The table lists the minimum direct gap, electron affinity and ionisation energy of 9 films that contain selenium, as calculated with PBE+D3 in GPAW. The crystal structures were relaxed with PBE before these calculations.

\begin{tabular}{lrrrrr}
\hline
crystal & crystal structure & film & minimum direct gap (eV) & electron affinity (eV) & ionisation energy (eV) \\
\hline
CdHgTeSe(11-20) & R3m & 9.1 Å & 1.006 & 4.257 & 5.263 \\
InCuSe2(100) & Pmn2\_1 & 6.2 Å & 0.667 & 4.128 & 4.794 \\
Si2SeO3(001) & – & 7 Å, Se at the surface & 2.446 & 4.034 & 6.440 \\
CuAgGeSe3(010) & Cm & 4.1 Å & 0.965 & 3.834 & 4.799 \\
Zn2TeSe(11-20) & P3m1 & 8.4 Å & 1.852 & 3.699 & 5.551 \\
MgZnSe2(11-20) & P3m1 & 8.3 Å & 2.358 & 3.690 & 6.048 \\
Cd2TeSe(11-20) & P3m1 & 4.5 Å & 2.136 & 3.587 & 5.723 \\
BaSeS(010) & Cc & 4.9 Å & 1.708 & 3.587 & 5.257 \\
Zn2SeS(10-10) & P6\_3mc & 3.4 Å & 2.230 & 3.559 & 5.789 \\
\hline
\end{tabular}

The minimum direct gap mostly increases along with the ionisation energy. An exception is CdHgTeSe(11-20): its ionisation energy is higher than that of BaSeS(010) (5.263 eV against 5.257 eV), yet its minimum direct gap is smaller (1.006 eV against 1.708 eV). Si2SeO3(001) has the largest minimum direct gap of the table, 2.446 eV, and InCuSe2(100) the smallest, 0.667 eV. A mean minimum direct gap of 2.147 eV is found for the 3 crystals that contain zinc, compared with 1.488 eV for the rest.